Mean nearest-neighbour distance, work function, band gap and surface energy across films that contain aluminium

Listed here are 8 films that contain aluminium, each with its mean nearest-neighbour distance, work function, band gap and surface energy as calculated in Quantum ESPRESSO at the PBE level.

| crystal | crystal structure | film | mean nearest-neighbour distance (Å) | work function (eV) | band gap (eV) | surface energy (J/m²) |
|---|---|---|---|---|---|---|
| AlAg(11-20) | WC type | 6.0 Å | 2.660 | 4.07 | 0.00 | 0.80 |
| YAlPd(10-10) | P-62m | 12.4 Å | 2.742 | 3.04 | 0.00 | 1.37 |
| AlCu2IN2(100) | I-4m2 | 5.7 Å | 2.079 | 5.02 | 0.00 | 0.63 |
| Al2PN(10-10) | R-3m | 4.6 Å | 2.006 | 4.86 | 0.00 | 0.50 |
| AlCu5(001) | P2/m | 12.6 Å | 2.564 | 4.87 | 0.00 | 1.36 |
| AlBAs2(11-20) | R3m | 5.6 Å | 2.168 | 4.95 | 0.00 | 0.66 |
| Al3Cu(111) | Cu3Au type | 11.4 Å | 2.692 | 3.98 | 0.00 | 0.78 |
| TiAl2Cu(100) | Imm2 | 8.2 Å | 2.570 | 3.75 | 0.00 | 1.38 |

- On the whole, the mean nearest-neighbour distance runs against the work function: where the work function is larger, the mean nearest-neighbour distance tends to be smaller.
- The tendency does not hold for AlBAs2(11-20) and Al2PN(10-10). Although the work function of AlBAs2(11-20) is larger (4.95 eV against 4.86 eV), its mean nearest-neighbour distance is larger than that of Al2PN(10-10) (2.168 Å against 2.006 Å).
- A similar work function does not guarantee a similar mean nearest-neighbour distance, as Al2PN(10-10) and AlCu5(001) show. Their work function values are 4.86 eV and 4.87 eV, but their mean nearest-neighbour distance values are 2.006 Å and 2.564 Å.